For this exercise, 9 crystals that contain lithium were calculated with RPBE+D3 in VASP 6.6.1, and the table gives their volume per atom, band gap, electronic permittivity and density.

```
crystal     structure  volume per atom (Å³)  band gap (eV)  electronic relative permittivity  density (g/cm³)
LiCl        NiAs type                17.210          6.401                               2.9             2.04
LiCl        rock salt                17.137          6.510                               2.9             2.05
LiF         rock salt                 8.427          9.044                               2.0             2.56
Li2BrCl        P4/mmm                19.056          5.728                               3.1             2.82
Li2Se    antifluorite                17.270          3.075                               4.3             2.98
LiBr        NiAs type                20.994          5.049                               3.3             3.43
LiBr        rock salt                20.829          5.170                               3.4             3.46
Li2Te    antifluorite                22.298          2.579                               5.0             3.51
LiI         NiAs type                27.126          4.383                               4.1             4.10
```

The electronic permittivity ranges from 2.0 for LiF up to 5.0 for Li2Te. On the whole, the band gap decreases as the electronic permittivity increases. Not every pair follows this. Although LiBr (rock salt) has a higher electronic permittivity than LiBr (NiAs type) (3.4 against 3.3), its band gap is larger (5.170 eV against 5.049 eV). In the series LiCl (NiAs type) 2.9, LiBr (NiAs type) 3.3, LiI 4.1, only one element changes, and the electronic permittivity increases every time it is replaced by the next heavier one.

As a rule, RPBE+D3 underestimates band gaps compared with measurement.